Below are 16 crystals with the half-Heusler structure with their maximum zone-centre phonon frequency without LO shift, elastic constant C12 and lattice parameter a. The values come from PET-OMAD-S calculations run in UPET. The mean atomic mass is not a calculated result. It follows from the chemical formula.

<table>
<tr><th>crystal</th><th>max. phonon at Γ, no LO shift (cm⁻¹)</th><th>C12 (GPa)</th><th>a (Å)</th><th>mean atomic mass (u)</th></tr>
<tr><td>InAuBi</td><td>98.17</td><td>64</td><td>6.7780</td><td>173.6</td></tr>
<tr><td>LuPtSb</td><td>147.39</td><td>68</td><td>6.4598</td><td>163.9</td></tr>
<tr><td>HfInAu</td><td>163.49</td><td>95</td><td>6.3881</td><td>163.4</td></tr>
<tr><td>InAgAu</td><td>134.63</td><td>83</td><td>6.3814</td><td>139.9</td></tr>
<tr><td>InAuPd</td><td>160.84</td><td>117</td><td>6.2415</td><td>139.4</td></tr>
<tr><td>HfAlAu</td><td>262.09</td><td>101</td><td>6.2223</td><td>134.1</td></tr>
<tr><td>MgAgBi</td><td>157.80</td><td>48</td><td>6.6342</td><td>113.7</td></tr>
<tr><td>LiCdBi</td><td>218.73</td><td>29</td><td>6.7953</td><td>109.4</td></tr>
<tr><td>ZnAgSb</td><td>144.69</td><td>76</td><td>6.3432</td><td>98.3</td></tr>
<tr><td>HfNiSi</td><td>304.65</td><td>97</td><td>5.7298</td><td>88.4</td></tr>
<tr><td>TiCoSb</td><td>248.47</td><td>94</td><td>5.8181</td><td>76.2</td></tr>
<tr><td>ScCuSn</td><td>230.70</td><td>47</td><td>6.1475</td><td>75.7</td></tr>
<tr><td>ZrPdSi</td><td>272.02</td><td>111</td><td>6.0309</td><td>75.2</td></tr>
<tr><td>RuMoSi</td><td>309.28</td><td>186</td><td>5.7506</td><td>75.0</td></tr>
<tr><td>MgCuSb</td><td>218.12</td><td>50</td><td>6.1604</td><td>69.9</td></tr>
<tr><td>LiCuS</td><td>386.54</td><td>52</td><td>5.4720</td><td>34.2</td></tr>
</table>

At one end of the maximum zone-centre phonon frequency without LO shift column stands LiCuS with 386.54 cm⁻¹. At the other end stands InAuBi with 98.17 cm⁻¹. Crystals with a higher maximum zone-centre phonon frequency without LO shift tend to have a smaller lattice parameter a. LiCdBi and ZnAgSb go against this. Although LiCdBi has the higher maximum zone-centre phonon frequency without LO shift of the two (218.73 cm⁻¹ and 144.69 cm⁻¹), its lattice parameter a of 6.7953 Å is larger than the 6.3432 Å of ZnAgSb. Splitting the table helps here. The 4 crystals that contain indium have a mean maximum zone-centre phonon frequency without LO shift of 139.28 cm⁻¹, the others one of 241.71 cm⁻¹.